This table gives computed lattice parameter a and density for 14 crystals of the NiAs type. The calculations used optB88-vdW as implemented in CP2K.

| crystal | a (Å) | density (g/cm³) |
|---|---|---|
| TaN | 2.91 | 14.98 |
| AuBi | 4.70 | 12.48 |
| AuSi | 3.93 | 10.03 |
| TcN | 2.81 | 9.49 |
| MoN | 2.93 | 8.84 |
| MoC | 2.96 | 8.62 |
| PdTe | 4.26 | 8.49 |
| PdGe | 3.74 | 8.36 |
| NbN | 2.98 | 8.24 |
| ZrN | 3.20 | 7.12 |
| NbS | 3.30 | 6.58 |
| ZrC | 3.38 | 6.50 |
| GaP | 3.64 | 4.68 |
| SiGe | 3.87 | 4.33 |

No systematic dependence of the lattice parameter a on the density appears in these data. The lattice parameter a reaches its maximum of 4.70 Å for AuBi. Its minimum, 2.81 Å, belongs to TcN. For the 5 crystals that contain nitrogen, the lattice parameter a averages 2.97 Å. For the others, it averages 3.75 Å. With densities of 8.36 g/cm³ and 8.24 g/cm³, PdGe and NbN are almost equal in density. Their lattice parameters a, 3.74 Å and 2.98 Å, are well apart.